For 10 crystals of space group P6_3/mmc, we calculated the shear modulus, longitudinal speed of sound and transverse speed of sound with PBEsol in VASP, and the results are gathered in the table below.

```
crystal	shear modulus (GPa)	longitudinal speed of sound (km/s)	transverse speed of sound (km/s)
YScO3	72.5	7.6	4.0
Zr2GaC	92.8	6.3	3.8
LiLaSi	42.9	5.2	3.2
Zr2RuB	45.2	5.4	2.4
CsLiS	17.5	3.7	2.2
KZnSb	19.7	3.6	2.2
Na3Bi	10.7	2.9	1.7
KHgSb	14.9	2.7	1.6
Na2Pt	10.6	2.7	1.3
CsNa2	2.7	2.1	1.2
```

- YScO3 has the highest transverse speed of sound of the table, 4.0 km/s. At the other end is CsNa2, with 1.2 km/s.
- There is a general tendency for the longitudinal speed of sound to be higher in crystals whose transverse speed of sound is higher.
- Not every pair follows this. Although LiLaSi has a higher transverse speed of sound than Zr2RuB (3.2 km/s against 2.4 km/s), its longitudinal speed of sound is lower (5.2 km/s against 5.4 km/s).
- If we separate out the 3 crystals that contain sodium, their transverse speed of sound averages 1.4 km/s. For the rest, the average is 2.8 km/s.